Listed below are the formation energy, volume per atom and elastic constant C33 of 19 crystals that contain silicon, as calculated in UPET with PET-OMAD-S.

```
crystal,structure,formation energy (eV/atom),volume per atom (Å³),C33 (GPa)
NaGaSi,P4/nmm,-0.04,20.716,52.5
Ca2Mg3Si,R-3m,-0.15,24.251,64.8
SiGe4Sn,I-4m2,0.04,24.040,92.9
Si2Ge3Sn,I-4m2,0.05,23.442,95.5
Si3SnPbC3,P3m1,0.41,15.664,110.3
Si2Ge3Sn3,P3m1,0.08,26.173,110.5
Y4Pd4SiBi,P4/m,-0.87,20.988,111.7
La2Sc2SiPb,I4mm,-0.54,26.589,117.1
Si5Sn3,P3m1,0.17,24.788,130.3
HfTi2Ta2Si5,R3m,-0.38,16.658,147.9
SiGe,wurtzite,0.01,21.191,166.8
Hf2ZnCuSi4,P-4m2,-0.52,15.064,178.4
ScCu2Si2,I4/mmm,-0.57,14.268,226.5
Ru4Si3Pb,R3,-0.26,14.410,266.7
VSiC2,P6_3mc,0.08,10.857,365.6
V2SiC,R-3m,-0.57,11.197,389.8
TiSiC,I-4m2,-0.08,11.456,424.5
Si4SnC5,R3m,0.05,11.406,475.3
VW4Si10,I4/mmm,-0.46,13.215,494.6
```

Among these crystals, the elastic constant C33 is highest for VW4Si10 (494.6 GPa) and lowest for NaGaSi (52.5 GPa). On the whole, the volume per atom is smaller where the elastic constant C33 is higher. La2Sc2SiPb departs from this tendency: its elastic constant C33 is higher than that of NaGaSi (117.1 GPa against 52.5 GPa), yet its volume per atom is larger (26.589 Å³ against 20.716 Å³). A further exception is found for Si5Sn3 and Si3SnPbC3. Although Si5Sn3 has the higher elastic constant C33 (130.3 GPa against 110.3 GPa), its volume per atom of 24.788 Å³ is larger than that of Si3SnPbC3, which is 15.664 Å³. Among the 3 crystals that contain vanadium, the elastic constant C33 averages 416.7 GPa, whereas the remaining crystals average 173.2 GPa.